This section reports calculated band gap and lattice parameter b for 6 crystals of space group Cc that contain nitrogen. All values come from r2SCAN calculations carried out in the unnamed plane-wave code.

```
crystal     band gap (eV)   b (Å)
Si3Ge3N8             3.88  13.846
Si3Ge2SnN8           3.30  14.113
HfSi3Ge2N8           3.54  14.191
ZrSi3Ge2N8           3.46  14.230
Si3GeSn2N8           2.47  14.319
Si3Sn3N8             1.89  14.658
```

Crystals with a larger band gap tend, on the whole, to have a smaller lattice parameter b. An exception is HfSi3Ge2N8 compared with Si3Ge2SnN8: although the band gap of HfSi3Ge2N8 is larger (3.54 eV against 3.30 eV), its lattice parameter b is larger (14.191 Å against 14.113 Å). A mean lattice parameter b of 14.363 Å is found for the 3 crystals that contain tin, and one of 14.089 Å for those that do not.